The electron affinity, band gap, mean nearest-neighbour distance and ionisation energy of films that contain silver

The values in the table were not taken from experiment but calculated with PBEsol in VASP: they gave the electron affinity, band gap, mean nearest-neighbour distance and ionisation energy of 10 films that contain silver.

```
crystal          crystal structure                     film  electron affinity (eV)  band gap (eV)  mean nearest-neighbour distance (Å)  ionisation energy (eV)
BaAgBi(11-20)             P6_3/mmc                    9.8 Å                   3.209            0.3                                2.990                   3.538
Ag2O(111)                    Pn-3m                   10.9 Å                   4.645            0.4                                2.040                   5.033
AgI(110)                 rock salt                   10.6 Å                   4.643            0.4                                2.901                   5.083
Ag2Te(010)                  P2_1/c                    6.6 Å                   4.370            0.5                                2.712                   4.849
Ag2CO3(001)                 P2_1/m                   14.8 Å                   5.386            0.8                                1.570                   6.195
Ag2GeS3(100)                Cmc2_1                   11.7 Å                   4.526            1.1                                2.291                   5.599
TiAg4S4(100)                 I-42m                    5.9 Å                   4.554            1.3                                2.343                   5.862
AgInTe2(110)                 I-42d                    4.5 Å                   3.853            1.6                                2.705                   5.416
AgReO4(001)                 I4_1/a                    8.5 Å                   5.361            1.7                                1.873                   7.092
Cs2NaAgCl4(001)                  –  11 Å, Na at the surface                   2.177            3.2                                2.774                   5.363
```

The table showed a tendency for the ionisation energy to be lower in crystals whose mean nearest-neighbour distance was larger. Comparing AgInTe2(110) with Ag2O(111) gave a counterexample. The mean nearest-neighbour distance of AgInTe2(110), 2.705 Å, was larger than that of Ag2O(111), 2.040 Å, whereas its ionisation energy, 5.416 eV, was higher than the 5.033 eV found for Ag2O(111). We also recorded an exception for AgI(110) against Ag2Te(010). With mean nearest-neighbour distance values of 2.901 Å and 2.712 Å, AgI(110) was the one with the larger mean nearest-neighbour distance, but its ionisation energy (5.083 eV) was higher than that of Ag2Te(010) (4.849 eV). The 3 crystals that contain oxygen had a mean ionisation energy of 6.107 eV, against 5.101 eV for the rest.